Using VASP with PBEsol, we computed the surface energy and electron affinity of 12 films that contain selenium. The table gives the values.

| crystal | crystal structure | film | surface energy (J/m²) | electron affinity (eV) |
|---|---|---|---|---|
| RbLiSe(100) | P4/nmm | 11.4 Å | 0.38 | 1.94 |
| CdSe2O5(001) | C2/c | 7.8 Å | 0.22 | 3.49 |
| Zn4SeS3(11-20) | P3m1 | 5.7 Å | 0.49 | 3.51 |
| Sn2SeS(11-20) | R-3m | 4.1 Å | 0.21 | 3.63 |
| Pb4Se3S(110) | P4/mmm | 9.1 Å | 0.30 | 3.75 |
| Pb2SeS(110) | P4/mmm | 9.0 Å | 0.29 | 3.77 |
| PbSe(001) | rock salt | 15.2 Å | 0.26 | 3.87 |
| ZnCdSeS(11-20) | P3m1 | 6.1 Å | 0.39 | 3.87 |
| ZnSe(110) | zinc blende | 12.0 Å | 0.41 | 3.96 |
| Te2Se(100) | C2 | 10.8 Å | 0.22 | 4.17 |
| Pb4TeSeS2(100) | C2/m | 7.0 Å | 0.62 | 4.85 |
| HgGeSe2(100) | Pmn2_1 | 3.9 Å | 0.21 | 5.29 |

Although their electron affinities were close, 3.49 eV for CdSe2O5(001) and 3.51 eV for Zn4SeS3(11-20), the surface energy differed clearly: 0.22 J/m² against 0.49 J/m². No clear trend linked the electron affinity to the surface energy in this set of crystals. The 3 crystals that contain zinc had a mean surface energy of 0.43 J/m², the others one of 0.30 J/m².